**Point defects in crystals that contain niobium compared by maximum gap near the Fermi level and maximum atomic spin moment**

The table lists the maximum gap near the Fermi level and maximum atomic spin moment of 7 point defects in crystals that contain niobium, calculated with r2SCAN in the unnamed plane-wave code. The crystal structures had been relaxed with PBE before these calculations.

```
crystal     crystal structure                            defect  max. gap near the Fermi level (eV)  max. spin moment of an atom (μB)
Li2TaNbO6                  R3  H interstitial, cell of 41 atoms                                 3.6                               0.3
NbVZnCdO7                  P1        Bi-doped, cell of 44 atoms                                 2.6                               0.4
NaLiNbSbO6                 R3        Mo-doped, cell of 40 atoms                                 2.2                               0.4
TaNbO5                 P2_1/m         P-doped, cell of 28 atoms                                 1.3                               0.4
Nb2O5                    Pbam         N-doped, cell of 28 atoms                                 1.4                               0.6
NbAu3Se3S                 R3m        Mo-doped, cell of 32 atoms                                 0.6                               0.6
NbFeO4                  I-4m2        Mn-doped, cell of 48 atoms                                 0.8                               3.8
```

The maximum gap near the Fermi level ranges from 0.6 eV for Mo-doped NbAu3Se3S to 3.6 eV for the H interstitial in Li2TaNbO6. For most crystals in the table, a larger maximum atomic spin moment corresponds to a smaller maximum gap near the Fermi level. The trend is broken by N-doped Nb2O5 and P-doped TaNbO5. With 0.6 μB, N-doped Nb2O5 has a larger maximum atomic spin moment than P-doped TaNbO5 with 0.4 μB, but the maximum gap near the Fermi level of N-doped Nb2O5 (1.4 eV) is larger than that of P-doped TaNbO5 (1.3 eV).